# Crystals that contain tin: effective electron mass, density, formation energy and minimum direct gap

The table below collects the effective electron mass, density, formation energy and minimum direct gap of 15 crystals that contain tin, all of them calculated with PBE in the unnamed plane-wave code.

| crystal | electron mass (mₑ) | density (g/cm³) | formation energy (eV/atom) | minimum direct gap (eV) |
|---|---|---|---|---|
| TaSn2SbO6 (I4/m) | 0.37 | 7.21 | -1.57 | 1.21 |
| Ge5SnN8 (Pm) | 0.20 | 5.25 | 0.10 | 1.29 |
| RbKSn2O3 (R-3m) | 0.33 | 4.10 | -1.42 | 1.28 |
| Zn2SnO4 (spinel) | 0.16 | 6.20 | -1.39 | 0.43 |
| Li2SnF6 (P-31m) | 0.80 | 4.01 | -2.73 | 5.11 |
| Hf3Sn3N8 (P-6) | 0.32 | 6.92 | -0.54 | 1.06 |
| BaSr2Sn3O9 (P-3m1) | 0.16 | 6.38 | -2.15 | 1.05 |
| SiGe2SnO8 (P2/m) | 0.24 | 5.83 | -1.77 | 1.44 |
| SrSnO3 (I4/mcm) | 0.29 | 6.16 | -2.19 | 1.60 |
| Ge2Sn3O10 (Cmmm) | 0.17 | 6.42 | -1.57 | 0.68 |
| Mg2SnO4 (spinel) | 0.26 | 4.71 | -2.22 | 1.94 |
| BeCdSn2P4 (I-4) | 0.10 | 4.36 | -0.16 | 0.72 |
| BaSrHfSnO6 (Pmmm) | 0.34 | 7.14 | -2.75 | 3.29 |
| MgSiSnO5 (Amm2) | 0.34 | 4.53 | -2.12 | 2.46 |
| Ti2Ge3SnO9 (P4/mmm) | 0.30 | 5.21 | -1.63 | 2.10 |

The largest effective electron mass in the table belongs to Li2SnF6 and the smallest to BeCdSn2P4, the two values being 0.80 mₑ and 0.10 mₑ. Comparing the minimum direct gap with the effective electron mass, one finds that the two mostly rise together, a larger minimum direct gap going with a larger effective electron mass in most of the table. Compare Mg2SnO4 and TaSn2SbO6. Although the minimum direct gap of Mg2SnO4 is larger (1.94 eV against 1.21 eV), its effective electron mass (0.26 mₑ) is smaller than the 0.37 mₑ of TaSn2SbO6. Measured volumes are usually a little smaller than those from PBE, so densities from PBE tend to be slightly too low. Whether all of these crystals can be made is not something these calculations can tell, and several of them are known only on paper.